The table lists the volume per atom and density of 8 crystals of 5 elements, which we calculate with MACE-MPA-0+D3(BJ) in MACE 0.3.16. The mean atomic mass does not come from the calculations. It follows from the formula.

| crystal | structure | volume per atom (Å³) | mean atomic mass (u) | density (g/cm³) |
|---|---|---|---|---|
| NaCaSiHO4 | P2_1 | 11.7 | 19.5 | 2.77 |
| Zn4SiGeSn2O12 | R3 | 10.3 | 39.6 | 6.37 |
| MgSc4HfIn2O12 | C2 | 14.2 | 40.2 | 4.72 |
| KNaTaNbO6 | R3m | 12.9 | 43.2 | 5.57 |
| Na2TiZnSe3S | Cm | 23.7 | 53.5 | 3.75 |
| Ba2Sr2ZrHf3O12 | P-1 | 14.3 | 63.4 | 7.36 |
| Hg2GeSnAsP3 | P1 | 24.3 | 95.0 | 6.50 |
| Cd2Hg6Te6SeS | Pm | 33.2 | 144.1 | 7.21 |

The largest value of the density belongs to Ba2Sr2ZrHf3O12 (7.36 g/cm³) and the smallest to NaCaSiHO4 (2.77 g/cm³). In most cases a higher density comes with a higher mean atomic mass. Zn4SiGeSn2O12 departs from this tendency. Its density is higher than that of Na2TiZnSe3S (6.37 g/cm³ against 3.75 g/cm³), but its mean atomic mass is lower (39.6 u against 53.5 u). The crystal Na2TiZnSe3S is less dense than Zn4SiGeSn2O12 even though its atoms are heavier. The reason is that they take up more room, 23.7 Å³ per atom against 10.3 Å³, and density is the mean atomic mass divided by the volume per atom. The mean density is 4.03 g/cm³ among the 3 crystals that contain sodium and 6.43 g/cm³ among the others.